For 11 crystals that contain tellurium, the table gives bulk modulus and band gap as calculated with LDA in the unnamed plane-wave code. The mean atomic mass needs no calculation of the crystal, since the formula fixes it.

| crystal | structure | mean atomic mass (u) | bulk modulus (GPa) | band gap (eV) |
|---|---|---|---|---|
| ZrSnTe | P4/nmm | 113 | 98.8 | 0.00 |
| ZrTeSe | P4/nmm | 99 | 64.8 | 0.00 |
| In3SbTe2 | Immm | 120 | 56.4 | 0.00 |
| ZnTe | F-43m | 96 | 55.7 | 1.27 |
| MgTe | P6_3/mmc | 76 | 53.2 | 0.77 |
| TeO2 | Pbca | 53 | 49.8 | 2.01 |
| Bi2Te2S | R3m | 141 | 43.0 | 0.47 |
| Bi2Te2Se | R-3m | 150 | 40.8 | 0.07 |
| Li2Te | antifluorite | 47 | 29.7 | 2.28 |
| Na2Te | antifluorite | 58 | 22.9 | 2.06 |
| K2Te | antifluorite | 69 | 16.8 | 2.14 |

On the whole, the crystals with a larger band gap are those with a lower bulk modulus, with some exceptions. Against the trend, the bulk modulus of ZnTe (55.7 GPa) is higher than that of Bi2Te2Se (40.8 GPa), even though the band gap of ZnTe is larger, 1.27 eV against 0.07 eV. Down the group, the band gap shows no steady trend: Li2Te 2.28 eV, Na2Te 2.06 eV, K2Te 2.14 eV.